## Properties of crystals that contain platinum: Debye temperature, elastic constant C44, density and shear modulus

The following entries cover 6 crystals that contain platinum. Their Debye temperature, elastic constant C44, density and shear modulus are calculated values, obtained with HSE06 in the unnamed plane-wave code.

| crystal | structure | elastic Debye temperature (K) | C44 (GPa) | density (g/cm³) | shear modulus (GPa) |
|---|---|---|---|---|---|
| Ta2Al3Pt | P6_3/mmc | 429 | 119.0 | 11.5 | 119.68 |
| PtRhSi | half-Heusler | 360 | 53.9 | 12.3 | 85.76 |
| PtPb2 | fluorite | 134 | 12.6 | 13.2 | 18.10 |
| Nb2Al3Pt | P6_3/mmc | 490 | 112.6 | 8.3 | 112.81 |
| NbAl5Pt2 | I4/mmm | 387 | 86.4 | 8.4 | 70.18 |
| CoPt3 | Cu3Au type | 289 | 117.9 | 18.3 | 81.69 |

On the whole, the Debye temperature is lower where the density is higher. Compared with NbAl5Pt2, Ta2Al3Pt has the higher density (11.5 g/cm³ against 8.4 g/cm³) and yet the higher Debye temperature (429 K against 387 K).